Computed shear modulus, longitudinal speed of sound and minimum optical phonon frequency for a set of crystals of 5 elements

Listed below are the shear modulus, longitudinal speed of sound and minimum optical phonon frequency of 16 crystals of 5 elements, each of them calculated at the PET-OMat-S level with UPET.

| crystal | structure | shear modulus (GPa) | longitudinal speed of sound (km/s) | min. optical phonon at Γ (cm⁻¹) |
|---|---|---|---|---|
| YSc8AlGa2N12 | C2/m | 131 | 8.724 | 86.0 |
| ZrTi2TaSi6Ge2 | C2 | 97 | 6.575 | 128.5 |
| TiNbAl3PtRu4 | Amm2 | 96 | 5.944 | 85.4 |
| Mg4HfSi2SnN8 | P1 | 77 | 7.213 | 118.2 |
| Ni2PtIrSi2Ge2 | Pm | 68 | 4.941 | 93.9 |
| GaB3Sb2AsP | Pm | 62 | 5.730 | 55.5 |
| MnAl5Co2CuPt | Pm | 57 | 5.357 | 87.9 |
| Y4Sc2InBN8 | Pm | 52 | 6.070 | 60.7 |
| Nb3Ir3Si2GeSn | Pm | 34 | 4.558 | 62.7 |
| CaLuScTe2Se2 | P2/m | 25 | 3.664 | 60.7 |
| CuAgHgGeS4 | Ama2 | 15 | 3.705 | 20.5 |
| CuAg2HgAs2S6 | P1 | 14 | 3.178 | 25.0 |
| Ag2HgSiTeSe3 | Cm | 14 | 3.184 | 21.1 |
| Zn2Hg6Te6SeS | R3m | 14 | 2.829 | 12.4 |
| Mg4Hg2Te4SeS | C2 | 14 | 3.394 | 18.3 |
| CuAgHgGeTe4 | Ama2 | 10 | 2.921 | 19.9 |

Looking across the table, the shear modulus is mostly higher where the longitudinal speed of sound is higher, even if this does not hold for every pair of crystals. The comparison between Y4Sc2InBN8 and Ni2PtIrSi2Ge2 does not fit this picture. The longitudinal speed of sound of Y4Sc2InBN8 is 6.070 km/s, higher than the 4.941 km/s of Ni2PtIrSi2Ge2, but the shear modulus of Y4Sc2InBN8 is lower, at 52 GPa compared with 68 GPa. For the 3 crystals that contain nitrogen, the longitudinal speed of sound averages 7.336 km/s, whereas for the remaining crystals it averages 4.306 km/s.